Calculated density and elastic constant C33 for 9 crystals that contain zinc. Method: SevenNet-0. Code: SevenNet 0.13.0.

```
crystal	structure	density (g/cm³)	C33 (GPa)
ZnAg2SiS4	I-42m	4.253	72.77
MgZnSe2	R3m	4.067	93.35
Zn2Cd2SeS3	R3m	4.590	100.34
Zn2Cd2SeS3	P3m1	4.606	102.92
ZnSnBi2O6	R3	8.283	104.47
ScZn2Ge	P4/mmm	6.090	107.44
Ca2ZnCdO4	P4/mmm	5.115	196.12
Zn3AlGaO6	R3m	5.222	274.81
Mg3ZnSi2O8	R-3m	3.912	323.68
```

Elastic constant C33 and density do not follow each other here in any clear way. The 4 crystals that contain oxygen average 224.77 GPa in elastic constant C33. The others average 95.36 GPa.